Using GPAW with LDA, I obtained the ionisation energy, surface energy, minimum direct gap and electron affinity of 13 films with (11-20) faces, listed in the table below.

| crystal | crystal structure | film | ionisation energy (eV) | surface energy (J/m²) | minimum direct gap (eV) | electron affinity (eV) |
|---|---|---|---|---|---|---|
| Zn4SeS3(11-20) | P3m1 | 5.7 Å | 6.3 | 0.59 | 2.600 | 3.709 |
| MgZn2CdO4(11-20) | P3m1 | 4.9 Å | 6.1 | 1.19 | 1.587 | 4.512 |
| AlInAsP(11-20) | R3m | 4.1 Å | 5.7 | 0.70 | 1.942 | 3.963 |
| Hg2AsI(11-20) | R3m | 6.7 Å | 5.6 | 0.19 | 1.492 | 4.152 |
| InBAs2(11-20) | R3m | 3.8 Å | 5.5 | 0.33 | 1.141 | 4.376 |
| InAs(11-20) | wurtzite | 6.4 Å | 5.4 | 0.62 | 1.171 | 4.504 |
| Hg3TeS2(11-20) | P3m1 | 8.5 Å | 5.4 | 0.24 | 0.647 | 4.766 |
| Zn2CdTe3(11-20) | P3m1 | 8.7 Å | 5.4 | 0.37 | 1.625 | 3.763 |
| GaInTe2(11-20) | R-3m | 4.2 Å | 5.4 | 0.31 | 0.393 | 4.982 |
| InCuO2(11-20) | P6_3/mmc | 4.9 Å | 4.9 | 1.13 | 0.356 | 4.580 |
| Ge3C(11-20) | R3m | 3.6 Å | 4.9 | 0.67 | 0.752 | 4.355 |
| BaCa2Sb2(11-20) | P-3m1 | 10.2 Å | 4.0 | 0.68 | 1.227 | 2.810 |
| Ba2PCl(11-20) | R-3m | 4.6 Å | 3.1 | 0.59 | 1.222 | 1.916 |

In this set, the minimum direct gap is largest for Zn4SeS3(11-20) and smallest for InCuO2(11-20). As a rule, though with some exceptions, I find a smaller electron affinity for crystals whose minimum direct gap is larger. This does not hold for AlInAsP(11-20) and Ba2PCl(11-20). Although the minimum direct gap of AlInAsP(11-20) is larger (1.942 eV compared with 1.222 eV), its electron affinity of 3.963 eV is larger than the 1.916 eV of Ba2PCl(11-20). Separating the 3 crystals that contain zinc from the rest gives mean minimum direct gaps of 1.937 eV and 1.034 eV, respectively.